The table holds calculated heat capacity at 300 K and elastic constant C33. It covers 17 crystals of space group P6_3/mmc. The calculations used PBEsol in VASP.

\begin{tabular}{lrr}
\hline
crystal & isobaric heat capacity at 300 K (J/(K·mol of atoms)) & C33 (GPa) \\
\hline
KHgAs & 25.05 & 28.0 \\
KZnSb & 24.81 & 29.9 \\
RbAuTe & 25.40 & 30.7 \\
K3P & 25.41 & 35.1 \\
BaMg2 & 25.39 & 48.0 \\
SrMg2 & 25.16 & 56.3 \\
SrLiP & 22.63 & 73.5 \\
Li2CuAs & 22.53 & 87.8 \\
TiAlAg & 24.18 & 176.4 \\
LiO & 19.03 & 181.3 \\
TiBeSi & 19.35 & 184.2 \\
InAgO2 & 20.76 & 316.5 \\
TaBeSi & 19.81 & 320.6 \\
Nb2AsC & 21.05 & 361.9 \\
CoAgO2 & 18.77 & 385.5 \\
ScAuO2 & 20.13 & 385.9 \\
OsB2 & 16.33 & 920.8 \\
\hline
\end{tabular}

The heat capacity at 300 K and the elastic constant C33 tend to move in opposite directions. A higher heat capacity at 300 K usually comes with a lower elastic constant C33. Compare Nb2AsC and LiO. The heat capacity at 300 K of Nb2AsC is higher: 21.05 J/(K·mol of atoms) against 19.03 J/(K·mol of atoms). But its elastic constant C33 is higher: 361.9 GPa against 181.3 GPa.